Crystals that contain lithium: effective electron mass and band gap

For 9 crystals that contain lithium the calculated effective electron mass and band gap are given below. The calculations used PBE and were run in GPAW 26.7.0. The crystal structures had been relaxed with r2SCAN before these calculations. The mean atomic mass column comes from the formulas, not from the calculations.

```
crystal     structure  mean atomic mass (u)  electron mass (mₑ)  band gap (eV)
Li2HgSiTe4      I-42m                  94.1                 0.1          0.895
CsLiAu2Cl6      I-4m2                  74.6                 0.2          0.474
LiTlCl3         Fm-3m                  63.5                 0.3          0.831
Li6BiSb        P4/mmm                  46.5                 0.3          0.353
Na3LiZn2S4       Imm2                  33.5                 0.2          1.538
K2LiVS4          Fddd                  33.0                 1.7          1.553
Li2AsPS6           Cm                  31.2                 2.2          1.442
LiBrO3            R3m                  27.0                 0.8          3.821
LiCl        rock salt                  21.2                 0.5          6.392
```

In most pairs of crystals, the one with the larger effective electron mass has the lower mean atomic mass. For LiTlCl3 and Na3LiZn2S4 the order is different: LiTlCl3 has the larger effective electron mass (0.3 mₑ versus 0.2 mₑ), while its mean atomic mass (63.5 u) is higher than that of Na3LiZn2S4 (33.5 u). A further exception is K2LiVS4 compared with LiCl. Although K2LiVS4 has a larger effective electron mass (1.7 mₑ versus 0.5 mₑ), its mean atomic mass of 33.0 u is higher than the 21.2 u found for LiCl. For the 3 entries that contain sulfur, the mean effective electron mass is 1.4 mₑ. The remaining entries give 0.4 mₑ.